### Calculated formation energy, density and mean nearest-neighbour distance of crystals of space group Pmm2 that contain selenium

For 10 crystals of space group Pmm2 that contain selenium, the formation energy, density and mean nearest-neighbour distance were calculated with MACE-MPA-0, using MACE, and are collected in the table that follows. The column of mean atomic masses is derived from the formulas and not from the calculations.

| crystal | formation energy (eV/atom) | mean atomic mass (u) | density (g/cm³) | mean nearest-neighbour distance (Å) |
|---|---|---|---|---|
| KGaSeO | −1.26 | 50.95 | 3.7 | 2.241 |
| RbGaSeO | −1.22 | 62.54 | 4.3 | 2.273 |
| CsGaSeO | −1.15 | 74.40 | 4.7 | 2.323 |
| ZnCdSeS | −0.69 | 72.21 | 4.8 | 2.466 |
| ZnHgSeS | −0.45 | 94.25 | 6.2 | 2.472 |
| YTlSeO | −1.72 | 97.06 | 5.4 | 2.501 |
| RbLaSeO | −2.08 | 79.84 | 4.0 | 2.625 |
| TaInSeS | −0.77 | 101.70 | 7.3 | 2.640 |
| Sc3Ge2BiTe4Se4 | −0.79 | 93.96 | 5.6 | 2.769 |
| Sn2Pb2TeSeS2 | −0.43 | 115.31 | 6.4 | 2.905 |

- Of the crystals in the table, TaInSeS has the highest density, at 7.3 g/cm³, and KGaSeO the lowest, at 3.7 g/cm³.
- On the whole, crystals with a higher mean atomic mass also have a higher density.
- Consider, as a counterexample, RbLaSeO and ZnCdSeS. The mean atomic mass is 79.84 u for RbLaSeO and 72.21 u for ZnCdSeS, whereas the density is 4.0 g/cm³ and 4.8 g/cm³, so the density of RbLaSeO is lower despite its higher mean atomic mass.
- RbLaSeO is the less dense of the two, although its atoms are heavier. The reason is that they take up more room: the volume per atom is 33.0 Å³ for RbLaSeO against 24.8 Å³ for ZnCdSeS. Since density is the mean atomic mass divided by the volume per atom, this accounts fully for the difference.
- Grouping the table, we obtain a mean density of 4.4 g/cm³ for the 5 crystals that contain oxygen and of 6.1 g/cm³ for all others.